# Electron affinity, ionisation energy and band gap of films that contain thallium

What this table holds is the electron affinity, ionisation energy and band gap of 8 films that contain thallium. None of it is measured: every value comes from LDA calculations run in VASP.

```
crystal          crystal structure                    film  electron affinity (eV)  ionisation energy (eV)  band gap (eV)
Na2YTlF8(11-20)                  –  8 Å, Tl at the surface                   4.596                    8.09          3.493
CsTl2Cl3(110)                    –  8 Å, Tl at the surface                   4.154                    6.32          2.163
GaTlSe2(100)                I4/mcm                  15.6 Å                   5.227                    5.63          0.404
InTlSe2(101)                I4/mcm                   5.1 Å                   3.904                    5.49          1.590
InTlTe2(101)                I4/mcm                   5.4 Å                   4.229                    5.09          0.861
TlSe(101)                   I4/mcm                   7.8 Å                   4.500                    4.99          0.491
TlBiTeSe(11-20)                R3m                   8.7 Å                   4.040                    4.77          0.732
VTl2CS(11-20)                P-6m2                   3.4 Å                   3.574                    3.76          0.183
```

If you run down the column, Na2YTlF8(11-20) has the highest ionisation energy at 8.09 eV, and VTl2CS(11-20) has the lowest at 3.76 eV. The ionisation energy and the band gap go the same way on the whole, in that the higher the one, the larger the other, as a rule rather than without fail. The tendency does not hold for every pair. GaTlSe2(100) has the higher ionisation energy (5.63 eV against 5.09 eV for InTlTe2(101)), yet its band gap of 0.404 eV is smaller than that of InTlTe2(101), at 0.861 eV.